Calculated net spin moments per atom of crystals that contain lithium

We consider 9 crystals that contain lithium. Their net spin moments per atom, given in the table, are results of r2SCAN calculations carried out in VASP. All structures entered the calculations in the form obtained from an earlier relaxation with PBE+U. The mean atomic mass is given for reference. It is determined by the formula rather than by the calculations.

```
crystal,structure,mean atomic mass (u),net moment per atom (μB)
LiFeCuF4,P4_122,28.9,0.572
Li2ZrMnF8,I-4,26.0,0.417
K2LiCrF6,Fm-3m,25.1,0.300
LiMnBO3,P-6,20.1,0.278
LiV2CuO4,Imma,29.5,0.093
Li3Mn2NiO6,C2/m,23.8,0.000
LiV4Ag3O12,Cm,36.3,0.000
Li2Cr4O7,C2/c,25.7,0.000
Li2Fe2SeO6,C2/m,27.3,0.000
```

Grouping the table, we obtain a mean net spin moment per atom of 0.062 μB for the 6 crystals that contain oxygen and of 0.430 μB for all others. No consistent connection between the net spin moment per atom and the mean atomic mass can be discerned in these data.